We calculated the Poisson's ratio, electron–phonon coupling constant, product of resistivity and mean free path and phonon-limited resistivity at 300 K of 7 crystals that contain rhodium with PBEsol, using the unnamed code. The values are collected below.

```
crystal             Poisson's ratio  electron–phonon coupling λ  resistivity × mean free path (×10⁻¹⁶ Ω m²)  resistivity from phonons at 300 K (μΩ cm)
Pt2RhIr (P3m1)               0.3409                         0.5                                        5.10                                         13
LaGa3Rh (I4mm)               0.3540                         0.7                                       11.53                                         34
Cu2PtRh (P4mm)               0.3328                         0.3                                        7.08                                         14
Rh2W (Cmcm)                  0.2888                         0.4                                        9.31                                         22
TaRh3 (Cu3Au type)           0.2576                         0.2                                        9.77                                          8
Rh5Mo (P-62m)                0.3014                         0.4                                        7.41                                         16
In3Rh2 (P-3m1)               0.3386                         0.4                                       10.01                                         15
```

There is a general tendency for the electron–phonon coupling constant to be larger in crystals where the Poisson's ratio is higher. The tendency does not hold for Cu2PtRh and Rh2W. With a Poisson's ratio of 0.3328 against 0.2888, Cu2PtRh still has an electron–phonon coupling constant of 0.3, which is smaller than the 0.4 of Rh2W. Of all entries, LaGa3Rh reaches the highest Poisson's ratio with 0.3540, while TaRh3 stays at 0.2576, the lowest value listed.